Calculated minimum direct gap, ionisation energy and electron affinity across films that contain zirconium

GPAW 26.7.0 was used to compute the minimum direct gap, ionisation energy and electron affinity of 9 films that contain zirconium with LDA. The table collects the results. These calculations start from structures that were already relaxed with r2SCAN.

| crystal | crystal structure | film | minimum direct gap (eV) | ionisation energy (eV) | electron affinity (eV) |
|---|---|---|---|---|---|
| ZrGeO4(010) | P2_1/c | 9.3 Å | 2.709 | 7.9 | 5.17 |
| ZrO2(100) | P4_2/mnm | 9.7 Å | 3.849 | 7.8 | 3.98 |
| ZrBN2Cl(100) | I-4m2 | 7.8 Å | 2.373 | 6.7 | 4.40 |
| ZrHfO4(010) | Pmmn | 3.6 Å | 3.562 | 6.6 | 3.13 |
| Sr2ZrTiO6(100) | I4/m | 11.2 Å | 2.859 | 6.5 | 3.62 |
| ZrSnS4(110) | Imma | 7.7 Å | 0.821 | 6.4 | 5.59 |
| ZrSO(100) | P4/nmm | 5.4 Å | 1.575 | 6.0 | 4.40 |
| ZrHfC2(10-10) | R-3m | 3.8 Å | 0.406 | 3.9 | 3.64 |
| ZrSiC2(11-20) | R3m | 9.9 Å | 0.839 | 3.9 | 3.17 |

At the top for minimum direct gap stands ZrO2(100), with 3.849 eV. At the bottom stands ZrHfC2(10-10), with 0.406 eV. There is a clear trend. A larger minimum direct gap tends to come with a higher ionisation energy. A few crystals may break it.

The tendency does not hold for ZrHfO4(010) and ZrGeO4(010). With 3.562 eV against 2.709 eV, ZrHfO4(010) has the larger minimum direct gap, but with 6.6 eV against 7.9 eV, its ionisation energy is lower. A further case involves Sr2ZrTiO6(100) and ZrBN2Cl(100). With a minimum direct gap of 2.859 eV, Sr2ZrTiO6(100) is ahead of ZrBN2Cl(100), which has 2.373 eV. But the ionisation energy of Sr2ZrTiO6(100) comes to 6.5 eV, and that of ZrBN2Cl(100) to 6.7 eV. So the ionisation energy of Sr2ZrTiO6(100) is lower. 5 crystals in the table contain oxygen. Their mean minimum direct gap is 2.911 eV. For the rest, it is 1.110 eV.